## Computed mean nearest-neighbour distance and formation energy of selected crystals that contain zirconium

The mean nearest-neighbour distance and formation energy of 9 crystals that contain zirconium were obtained from revPBE calculations performed with SIESTA and are collected in the table.

| crystal | mean nearest-neighbour distance (Å) | formation energy (eV/atom) |
|---|---|---|
| ZrTaC2 (R-3m) | 2.2776 | −0.86 |
| ZrCu (Cmcm) | 2.6784 | −0.10 |
| ZrTi2Pb3O9 (Cmmm) | 2.1299 | −2.28 |
| Ba2ZrTiO6 (Fm-3m) | 2.2123 | −3.18 |
| ZrHf3O8 (I-42m) | 2.0789 | −3.43 |
| ZrTi2CoSi4 (Pm) | 2.4456 | −0.55 |
| Zr3N4 (Fd-3m) | 2.1493 | −1.64 |
| Sr2ZrTiO6 (P4/mmm) | 2.1778 | −3.17 |
| ZrHfNbN3 (P2_1/m) | 2.2319 | −1.55 |

A tendency is observed for the mean nearest-neighbour distance to be larger where the formation energy is higher. A departure from this tendency is seen for ZrTi2Pb3O9 and Ba2ZrTiO6. Although the formation energy of ZrTi2Pb3O9 (−2.28 eV/atom) is higher than that of Ba2ZrTiO6 (−3.18 eV/atom), its mean nearest-neighbour distance is smaller, at 2.1299 Å against 2.2123 Å. Averaged over the 4 crystals that contain oxygen, the formation energy is −3.02 eV/atom. For the remaining crystals, the average is −0.94 eV/atom.

The possibility of making all of these crystals is not shown by these calculations, and some of the crystals exist only on paper.